The following data cover 12 point defects in crystals that contain silicon. For each crystal they give the change in volume per atom and distance to the site's neighbours, calculated with PET-OMAD-S in UPET.

```
crystal      crystal structure                                           defect  change in volume (%)  mean distance to neighbours (Å)
SiGe2Pb                  P-4m2                                           25% Ga                  −4.5                             2.47
SiGe                        Cm                        C-doped, cell of 32 atoms                  −4.3                             2.01
Si                     diamond                                          6.25% P                  −0.9                             2.36
PdSi                      Pnma                       Al-doped, cell of 32 atoms                   0.2                             2.60
Pd2Pt2Si3Ge                 Pm                                         8.33% Ga                   0.3                             2.65
TaSiGe                  P3_212                                         11.1% Al                   0.5                             2.75
TiSiGe                    Fdd2                       Ga-doped, cell of 36 atoms                   0.6                             2.73
Si2GeSn                  P-4m2  25% Pb, +2.4% biaxial strain in the (001) plane                   0.8                             2.62
SiGeO4                  P2_1/c                       Al-doped, cell of 36 atoms                   1.2                             1.88
TiSi                      Cmmm                                           25% Ge                   2.6                             2.74
PdRuSi4                   R-3m                                           25% As                   4.8                             2.73
SiGe3O8                   P2/m                                          12.5% F                   8.0                             2.22
```

The distance to the site's neighbours varies without a clear dependence on the change in volume per atom.